For this part of the report, 8 crystals of space group P2_1/c were calculated with LDA in CP2K, and their density, volume per atom and band gap are given in the table. Unlike the other columns, the mean atomic mass did not come from the calculations, since it follows from the formula alone. As a rule, LDA underestimates volumes a little, so the densities it gives come out slightly high.

| crystal | mean atomic mass (u) | density (g/cm³) | volume per atom (Å³) | band gap (eV) |
|---|---|---|---|---|
| LaAs2 | 96.3 | 6.69 | 23.90 | 0.0 |
| ZnCdSe4 | 82.3 | 6.32 | 21.61 | 0.5 |
| ZrS2 | 51.8 | 4.47 | 19.23 | 0.4 |
| ZnP4 | 37.9 | 3.60 | 17.45 | 0.0 |
| Sn2P2O7 | 37.4 | 4.32 | 14.37 | 3.1 |
| ZnGeN2 | 41.5 | 5.97 | 11.55 | 2.0 |
| ZrO2 | 41.1 | 6.03 | 11.32 | 3.6 |
| ZnSiN2 | 30.4 | 4.77 | 10.57 | 3.5 |

I found that a larger band gap usually went together with a smaller volume per atom. This did not hold for ZnCdSe4 and ZnP4. The band gap of ZnCdSe4 was larger, 0.5 eV against 0.0 eV, yet its volume per atom was larger, 21.61 Å³ against 17.45 Å³.